For 9 crystals of space group P-4m2 that contain tungsten, the table gives the Poisson's ratio, minimum optical phonon frequency and elastic constant C11 as calculated with PET-OMat-S in UPET 0.3.1. One column is not a calculated result: the mean atomic mass, which is fixed by the formula.

```
crystal,mean atomic mass (u),Poisson's ratio,min. optical phonon at Γ (cm⁻¹),C11 (GPa)
Li12WMoN8,21.6,0.1582,155.5,182.73
WSnS4,71.8,0.2707,51.5,103.03
Hf3WO8,70.6,0.2803,54.1,387.56
Co4Ni3W,74.5,0.2904,132.5,288.49
TaW7,183.5,0.3125,99.8,526.49
RuW7,173.5,0.3267,90.1,516.92
TiV3W8,139.3,0.3448,85.8,317.79
TiAl3Co3W,61.2,0.3602,91.4,175.30
Pt2WMo5,131.7,0.3622,80.9,412.35
```

In most cases, a crystal with a higher elastic constant C11 also has a higher mean atomic mass. The tendency does not hold for Li12WMoN8 and WSnS4: Li12WMoN8 has the higher elastic constant C11, 182.73 GPa against 103.03 GPa, but a lower mean atomic mass, 21.6 u against 71.8 u. At the top of the range of elastic constant C11 is TaW7 with 526.49 GPa. At the bottom is WSnS4 with 103.03 GPa.